### Calculated change in volume per atom and substitution energy of point defects in crystals that contain selenium

For 16 point defects in crystals that contain selenium, the change in volume per atom and substitution energy were calculated in VASP at the PBE+D3(BJ) level and are listed below.

```json
[
  {"crystal": "NbMoSe4", "crystal structure": "P-6m2", "defect": "V-doped, cell of 24 atoms", "change in volume (%)": -0.6, "substitution energy (eV)": 0.140},
  {"crystal": "Bi3Se4", "crystal structure": "R-3m", "defect": "Sb-doped, cell of 28 atoms", "change in volume (%)": -0.6, "substitution energy (eV)": 0.317},
  {"crystal": "GaInSe2", "crystal structure": "R3m", "defect": "P-doped, cell of 28 atoms", "change in volume (%)": -1.6, "substitution energy (eV)": 1.603},
  {"crystal": "TaWSe2S2", "crystal structure": "P-6m2", "defect": "Sb-doped, cell of 24 atoms", "change in volume (%)": 0.4, "substitution energy (eV)": 2.024},
  {"crystal": "Bi2Sb2Te5Se", "crystal structure": "Cm", "defect": "As-doped, cell of 30 atoms", "change in volume (%)": -1.5, "substitution energy (eV)": 0.608},
  {"crystal": "Se", "crystal structure": "P3_221", "defect": "I-doped, cell of 27 atoms", "change in volume (%)": 2.3, "substitution energy (eV)": 0.531},
  {"crystal": "ZrHfSeS3", "crystal structure": "Pm", "defect": "P-doped, cell of 24 atoms", "change in volume (%)": -1.2, "substitution energy (eV)": 2.630},
  {"crystal": "In4TeSeS2", "crystal structure": "P3m1", "defect": "Bi-doped, cell of 32 atoms", "change in volume (%)": -0.3, "substitution energy (eV)": 1.088},
  {"crystal": "HfSnSe3S", "crystal structure": "P3m1", "defect": "Te-doped, cell of 24 atoms", "change in volume (%)": 3.3, "substitution energy (eV)": 0.794},
  {"crystal": "HfTiSe2S2", "crystal structure": "Pm", "defect": "P-doped, cell of 24 atoms", "change in volume (%)": -1.4, "substitution energy (eV)": 2.221},
  {"crystal": "Al4Te2SeS", "crystal structure": "P3m1", "defect": "Zn-doped, cell of 32 atoms", "change in volume (%)": -1.6, "substitution energy (eV)": 0.698},
  {"crystal": "SnSeS", "crystal structure": "P3m1", "defect": "P-doped, cell of 24 atoms", "change in volume (%)": -2.6, "substitution energy (eV)": 1.879},
  {"crystal": "HfSe2", "crystal structure": "CdI2 type", "defect": "P-doped, −3% biaxial strain in the (0001) plane, cell of 27 atoms", "change in volume (%)": -0.7, "substitution energy (eV)": 1.677},
  {"crystal": "TaMoSe2S2", "crystal structure": "P3m1", "defect": "P-doped, −1.5% biaxial strain in the (0001) plane, cell of 24 atoms", "change in volume (%)": -1.2, "substitution energy (eV)": 1.768},
  {"crystal": "TaNbSe2S2", "crystal structure": "P3m1", "defect": "As-doped, cell of 24 atoms", "change in volume (%)": 0.0, "substitution energy (eV)": 2.048},
  {"crystal": "W3MoSe7S", "crystal structure": "P3m1", "defect": "Bi-doped, cell of 36 atoms", "change in volume (%)": 3.4, "substitution energy (eV)": 4.760}
]
```

At the top of the substitution energy range sits Bi-doped W3MoSe7S with 4.760 eV. At the bottom is V-doped NbMoSe4 with 0.140 eV. No clear relation between change in volume per atom and substitution energy shows up in this table.

For these neutral defects, the energies assume exchange of atoms with the pure elements.